The table below lists the maximum atomic spin moment and maximum gap near the Fermi level of 9 point defects in crystals that contain oxygen. All values were calculated with DD-r2SCANH in the unnamed code. For the geometry, structures that had previously been relaxed with r2SCAN were used.

<table>
<tr><th>crystal</th><th>crystal structure</th><th>defect</th><th>max. spin moment of an atom (μB)</th><th>max. gap near the Fermi level (eV)</th></tr>
<tr><td>CaFeSeO</td><td>Pnma</td><td>Ca vacancy, cell of 31 atoms</td><td>3.667</td><td>0.690</td></tr>
<tr><td>WO3</td><td>P6/mmm</td><td>11.1% Ti</td><td>0.440</td><td>1.155</td></tr>
<tr><td>Ag3SeNO3</td><td>R3c</td><td>P-doped, cell of 32 atoms</td><td>0.318</td><td>1.570</td></tr>
<tr><td>SnO2</td><td>rutile</td><td>6.25% P</td><td>0.544</td><td>2.528</td></tr>
<tr><td>GeO2</td><td>Pbcn</td><td>In-doped, cell of 24 atoms</td><td>0.328</td><td>3.285</td></tr>
<tr><td>Mg6NiO8</td><td>Fm-3m</td><td>Li interstitial, cell of 61 atoms</td><td>1.034</td><td>3.360</td></tr>
<tr><td>CaTiGeO5</td><td>C2/c</td><td>In-doped, cell of 32 atoms</td><td>0.338</td><td>3.934</td></tr>
<tr><td>SrMoO4</td><td>I4_1/a</td><td>K-doped, cell of 48 atoms</td><td>0.128</td><td>5.512</td></tr>
<tr><td>MgO2</td><td>Pa-3</td><td>Lu-doped, cell of 48 atoms</td><td>0.088</td><td>5.884</td></tr>
</table>

Of all the crystals in the table, the Ca vacancy in CaFeSeO had the largest maximum atomic spin moment (3.667 μB), and Lu-doped MgO2 had the smallest maximum atomic spin moment (0.088 μB). When the crystals were compared, those with a larger maximum gap near the Fermi level mostly had a smaller maximum atomic spin moment. The trend was broken by the Li interstitial in Mg6NiO8 and P-doped Ag3SeNO3: although the maximum gap near the Fermi level of the Li interstitial in Mg6NiO8 (3.360 eV) was larger than that of P-doped Ag3SeNO3 (1.570 eV), its maximum atomic spin moment (1.034 μB) was larger than that of P-doped Ag3SeNO3 (0.318 μB).